# Table of minimum optical phonon frequency, formation energy and mean nearest-neighbour distance for crystals that contain arsenic

The minimum optical phonon frequency, formation energy and mean nearest-neighbour distance given here for 10 crystals that contain arsenic are results of LDA calculations carried out with GPAW.

\begin{tabular}{lrrr}
\hline
crystal & min. optical phonon at Γ (cm⁻¹) & formation energy (eV/atom) & mean nearest-neighbour distance (Å) \\
\hline
GaInSbAs (P3m1) & 38 & -0.169 & 2.5301 \\
In2AsP (P-4m2) & 57 & -0.215 & 2.5537 \\
Al2InBAs4 (Pm) & 59 & -0.149 & 2.2786 \\
Al4SbAs2P (P-42m) & 82 & -0.388 & 2.4337 \\
GaB2SbAs2 (I-4m2) & 87 & 0.144 & 2.1947 \\
Al4As3P (P-43m) & 96 & -0.500 & 2.3982 \\
Na2MgZnAs2 (P-4m2) & 101 & -0.537 & 2.7091 \\
Al2BAs2P (I-4m2) & 105 & -0.206 & 2.2409 \\
LiZnAs (half-Heusler) & 189 & -0.520 & 2.5142 \\
ZrRhAs (half-Heusler) & 199 & -1.058 & 2.5959 \\
\hline
\end{tabular}

A mean nearest-neighbour distance of 2.7091 Å is calculated for Na2MgZnAs2, the largest value in the table. The smallest, 2.1947 Å, belongs to GaB2SbAs2. A tendency is seen for the formation energy to be lower in crystals whose mean nearest-neighbour distance is larger. An exception is GaInSbAs: its mean nearest-neighbour distance is larger than that of Al4As3P (2.5301 Å against 2.3982 Å), yet its formation energy is higher (-0.169 eV/atom against -0.500 eV/atom). Calculations of this kind do not establish that every crystal listed can be synthesised, and some are known only as hypothetical structures.